Below are calculated values of volume per atom and band gap for 8 crystals of four elements. The calculations used WC in Quantum ESPRESSO 7.5. Mean atomic masses are taken from the formulas.

```
crystal,structure,mean atomic mass (u),volume per atom (Å³),band gap (eV)
ScAl2B3N6,P31m,18,8.824,3.512
WMoSi3Ge,Amm2,73,13.794,0.000
Ba2NaReO6,Fm-3m,58,14.091,2.007
Ba2ZrHfO6,Fm-3m,64,14.515,3.333
Cs2NaAgF6,Fm-3m,51,17.265,0.000
AlGaSbN,P3m1,58,18.021,0.000
Cs2KAgF6,Fm-3m,53,19.373,0.000
Cs2RbAgF6,Fm-3m,57,20.546,0.000
```

The volume per atom ranges from 8.824 Å³ for ScAl2B3N6 to 20.546 Å³ for Cs2RbAgF6. In this table, the band gap tends to be smaller where the volume per atom is larger. Ba2ZrHfO6 has a larger volume per atom than WMoSi3Ge, at 14.515 Å³ against 13.794 Å³. Yet its band gap is larger, at 3.333 eV against 0.000 eV. In the series Cs2NaAgF6 17.265 Å³, Cs2KAgF6 19.373 Å³, Cs2RbAgF6 20.546 Å³, one element moves down its group of the periodic table. The volume per atom rises at each step.

WC tends to give band gaps below the measured values.